The following table gathers 11 point defects in crystals that contain antimony, together with their maximum shift of a host atom and outward shift of the neighbours as calculated at the PBEsol level in the unnamed plane-wave code.

```
crystal         crystal structure                                             defect  max. shift of a host atom (Å)  mean outward shift of neighbours (Å)
K2NbSbO6                     Pmm2                       Sb vacancy, cell of 39 atoms                           0.14                                 0.102
Sb4Te3Se3                    C2/m         Sb vacancy (site 2 of 2), cell of 29 atoms                           0.43                                 0.073
GaSb                  zinc blende                       Sb vacancy, cell of 31 atoms                           0.35                                -0.352
LaScSb                     I4/mmm                Sc-on-La antisite, cell of 30 atoms                           0.10                                -0.079
AlGa2InBiSbAs2                 Pm                       Sb vacancy, cell of 31 atoms                           1.43                                -0.251
Al3Ga4Sb7                     R3m         Sb vacancy (site 3 of 7), cell of 41 atoms                           0.85                                -0.557
La2SbTe3                   P4/nmm         Te vacancy (site 3 of 3), cell of 23 atoms                           0.15                                 0.049
Bi3SbTe6                        –  Bi vacancy (site 3 of 3), sheet, cell of 19 atoms                           2.56                                 0.203
In4SbAs2P                    P3m1  Sb-on-As antisite (site 1 of 2), cell of 32 atoms                           0.14                                 0.115
HfTiCo2Sb2                    R3m  Hf-on-Sb antisite (4-fold site), cell of 24 atoms                           0.09                                -0.043
In4SbPN2                       Cm                        P vacancy, cell of 31 atoms                           0.59                                -0.284
```

Of all the crystals here, the Bi vacancy in Bi3SbTe6 has the largest maximum shift of a host atom (2.56 Å), while the Hf-on-Sb antisite in HfTiCo2Sb2 has the smallest (0.09 Å). For this set of crystals, the maximum shift of a host atom neither rises nor falls in any recognisable way with the outward shift of the neighbours.